Computed values of maximum gap near the Fermi level, distance to the site's neighbours, change in volume per atom and maximum atomic spin moment for point defects in crystals that contain lanthanum

Below are 7 point defects in crystals that contain lanthanum with their maximum gap near the Fermi level, distance to the site's neighbours, change in volume per atom and maximum atomic spin moment. All values are calculated, with PBEsol in VASP.

```json
[
  {"crystal": "LaAuO2", "crystal structure": "R-3m", "defect": "25% Ni", "max. gap near the Fermi level (eV)": 0.636, "mean distance to neighbours (Å)": 1.78, "change in volume (%)": -1.744, "max. spin moment of an atom (μB)": 0.85},
  {"crystal": "LaFeBi2O6", "crystal structure": "R3", "defect": "Pb-doped, cell of 40 atoms", "max. gap near the Fermi level (eV)": 0.275, "mean distance to neighbours (Å)": 2.56, "change in volume (%)": -0.513, "max. spin moment of an atom (μB)": 3.93},
  {"crystal": "LaTaO4", "crystal structure": "Cmc2_1", "defect": "Sn-doped, cell of 24 atoms", "max. gap near the Fermi level (eV)": 3.232, "mean distance to neighbours (Å)": 2.06, "change in volume (%)": -0.434, "max. spin moment of an atom (μB)": 0.42},
  {"crystal": "LaScTa2O8", "crystal structure": "Cm", "defect": "N-doped, cell of 24 atoms", "max. gap near the Fermi level (eV)": 2.601, "mean distance to neighbours (Å)": 2.03, "change in volume (%)": -0.304, "max. spin moment of an atom (μB)": 0.46},
  {"crystal": "LaY2AlO6", "crystal structure": "R3", "defect": "8.33% N", "max. gap near the Fermi level (eV)": 2.801, "mean distance to neighbours (Å)": 2.24, "change in volume (%)": 0.670, "max. spin moment of an atom (μB)": 0.48},
  {"crystal": "La3ScO6", "crystal structure": "Amm2", "defect": "16.7% F", "max. gap near the Fermi level (eV)": 3.075, "mean distance to neighbours (Å)": 2.71, "change in volume (%)": 2.644, "max. spin moment of an atom (μB)": 0.17},
  {"crystal": "LaB2ClO4", "crystal structure": "P-1", "defect": "Ge-doped, cell of 32 atoms", "max. gap near the Fermi level (eV)": 1.937, "mean distance to neighbours (Å)": 1.81, "change in volume (%)": 3.277, "max. spin moment of an atom (μB)": 0.32}
]
```

In this table the largest maximum gap near the Fermi level belongs to Sn-doped LaTaO4, with 3.232 eV, and the smallest maximum gap near the Fermi level to Pb-doped LaFeBi2O6, with 0.275 eV. The maximum atomic spin moment and the maximum gap near the Fermi level tend to move in opposite directions, with some exceptions. One deviation concerns LaY2AlO6 with 8.33% N and Ge-doped LaB2ClO4: with 0.48 μB against 0.32 μB, LaY2AlO6 with 8.33% N has the larger maximum atomic spin moment, yet its maximum gap near the Fermi level, 2.801 eV, is larger than the 1.937 eV of Ge-doped LaB2ClO4.